# Computed minimum optical phonon frequency, c-axis phonon-limited resistivity at 300 K and bulk modulus across crystals that contain ruthenium

The table covers 12 crystals that contain ruthenium. Each row gives minimum optical phonon frequency, c-axis phonon-limited resistivity at 300 K and bulk modulus as calculated with PBEsol, using the unnamed plane-wave code.

```json
[
  {"crystal": "AlCuRu2", "structure": "I-4m2", "min. optical phonon at Γ (cm⁻¹)": 158.23, "c-axis phonon-limited resistivity at 300 K (μΩ cm)": 73.80, "bulk modulus (GPa)": 228.60},
  {"crystal": "Ti3Ru2", "structure": "I4/mmm", "min. optical phonon at Γ (cm⁻¹)": 136.28, "c-axis phonon-limited resistivity at 300 K (μΩ cm)": 45.83, "bulk modulus (GPa)": 200.60},
  {"crystal": "HfRu2Ge", "structure": "P4/mmm", "min. optical phonon at Γ (cm⁻¹)": 126.45, "c-axis phonon-limited resistivity at 300 K (μΩ cm)": 88.38, "bulk modulus (GPa)": 224.84},
  {"crystal": "Al3NiIrRu", "structure": "P4mm", "min. optical phonon at Γ (cm⁻¹)": 108.42, "c-axis phonon-limited resistivity at 300 K (μΩ cm)": 8.29, "bulk modulus (GPa)": 210.63},
  {"crystal": "PtRhRu2", "structure": "P4mm", "min. optical phonon at Γ (cm⁻¹)": 115.72, "c-axis phonon-limited resistivity at 300 K (μΩ cm)": 13.93, "bulk modulus (GPa)": 316.23},
  {"crystal": "Al3NiCuRu", "structure": "P3m1", "min. optical phonon at Γ (cm⁻¹)": 130.93, "c-axis phonon-limited resistivity at 300 K (μΩ cm)": 17.41, "bulk modulus (GPa)": 172.42},
  {"crystal": "NiRuSi2", "structure": "P4mm", "min. optical phonon at Γ (cm⁻¹)": 161.85, "c-axis phonon-limited resistivity at 300 K (μΩ cm)": 43.09, "bulk modulus (GPa)": 215.49},
  {"crystal": "Ta3AlRu2", "structure": "P4/mmm", "min. optical phonon at Γ (cm⁻¹)": 72.70, "c-axis phonon-limited resistivity at 300 K (μΩ cm)": 127.91, "bulk modulus (GPa)": 202.42},
  {"crystal": "TaRuGe", "structure": "P4/nmm", "min. optical phonon at Γ (cm⁻¹)": 95.63, "c-axis phonon-limited resistivity at 300 K (μΩ cm)": 37.86, "bulk modulus (GPa)": 201.77},
  {"crystal": "TaRuWC", "structure": "P-6m2", "min. optical phonon at Γ (cm⁻¹)": 47.91, "c-axis phonon-limited resistivity at 300 K (μΩ cm)": 52.02, "bulk modulus (GPa)": 304.20},
  {"crystal": "CuAgIrRu", "structure": "P3m1", "min. optical phonon at Γ (cm⁻¹)": 58.66, "c-axis phonon-limited resistivity at 300 K (μΩ cm)": 16.57, "bulk modulus (GPa)": 219.74},
  {"crystal": "Ti2RuMo", "structure": "P4/mmm", "min. optical phonon at Γ (cm⁻¹)": 146.48, "c-axis phonon-limited resistivity at 300 K (μΩ cm)": 10.75, "bulk modulus (GPa)": 208.61}
]
```

The c-axis phonon-limited resistivity at 300 K tells you little about the bulk modulus here. The two show no clear link in this table. Averaged over the crystals that contain tantalum, 3 in all, the c-axis phonon-limited resistivity at 300 K is 72.60 μΩ cm. For the rest it is 35.34 μΩ cm. The c-axis phonon-limited resistivity at 300 K is highest for Ta3AlRu2, at 127.91 μΩ cm, and lowest for Al3NiIrRu, at 8.29 μΩ cm.